Below are MACE-MPA-0 results for 8 crystals that contain hafnium. The calculations were run in MACE 0.3.16 and give the elastic constant C44, Young's modulus, bulk modulus and elastic constant C33 of each crystal.

| crystal | structure | C44 (GPa) | Young's modulus (GPa) | bulk modulus (GPa) | C33 (GPa) |
|---|---|---|---|---|---|
| HfNbSiC | R3m | 68.1 | 173.65 | 159.74 | 209.9 |
| Hf2SiSnO8 | I-4m2 | 28.4 | 144.94 | 198.48 | 417.7 |
| Hf3NbC4 | R-3m | 207.6 | 484.61 | 292.20 | 550.0 |
| HfTiMoN3 | I4mm | 77.5 | 290.34 | 273.14 | 367.5 |
| HfMo2CN2 | P-3m1 | 78.3 | 259.78 | 274.43 | 459.1 |
| HfO2 | rutile | 108.3 | 266.59 | 210.92 | 455.3 |
| Zr2HfNbN4 | R3m | 148.4 | 303.95 | 269.50 | 392.0 |
| Hf5NbC3N3 | P3m1 | 173.6 | 417.35 | 268.76 | 473.1 |

Sorting by Young's modulus roughly sorts the crystals by elastic constant C44 as well. Where the Young's modulus is higher, the elastic constant C44 is usually higher. The trend does not hold for HfTiMoN3 and HfMo2CN2. HfTiMoN3 has a higher Young's modulus than HfMo2CN2 (290.34 GPa and 259.78 GPa). Its elastic constant C44 of 77.5 GPa is still lower than the 78.3 GPa of HfMo2CN2.

Splitting the table helps here. The 4 crystals that contain niobium average 344.89 GPa in Young's modulus, and the rest average 240.41 GPa. Of all crystals listed, Hf3NbC4 has the highest Young's modulus (484.61 GPa). Hf2SiSnO8 has the lowest Young's modulus (144.94 GPa).